## Table of density and mean nearest-neighbour distance for crystals that contain nitrogen

This table collects calculated density and mean nearest-neighbour distance for 10 crystals that contain nitrogen, obtained with PET-OMat-S in UPET. The mean atomic mass follows from the chemical formula alone. Calculations of this kind do not show whether all of these crystals can be made. Some of them exist only on paper.

```
crystal       structure  mean atomic mass (u)  density (g/cm³)  mean nearest-neighbour distance (Å)
Hf3CrC2N2          P4mm                    80           11.432                               2.1742
Mn3PtN            P-4m2                    75            9.844                               2.1551
ZrTiMo2N4          Pmm2                    48            7.676                               2.1594
AlGa3InN5            Cm                    42            6.835                               2.0676
TiMoN2              P-6                    43            6.727                               2.0221
ScAlIn2N4          P2/m                    45            6.433                               2.2020
GaB2N3             Imm2                    22            4.883                               1.6289
Al3Ga2In3P7N         Cm                    50            3.874                               2.3094
AlBN2               R3m                    16            3.277                               1.6498
AlBPN            Pmc2_1                    21            2.938                               1.7812
```

The mean atomic mass and the mean nearest-neighbour distance tend to rise together across the table. The tendency does not hold for Mn3PtN and ScAlIn2N4. Although Mn3PtN has a higher mean atomic mass, 75 u against 45 u, its mean nearest-neighbour distance of 2.1551 Å is smaller than the 2.2020 Å of ScAlIn2N4. The mean nearest-neighbour distance ranges from 1.6289 Å for GaB2N3 to 2.3094 Å for Al3Ga2In3P7N.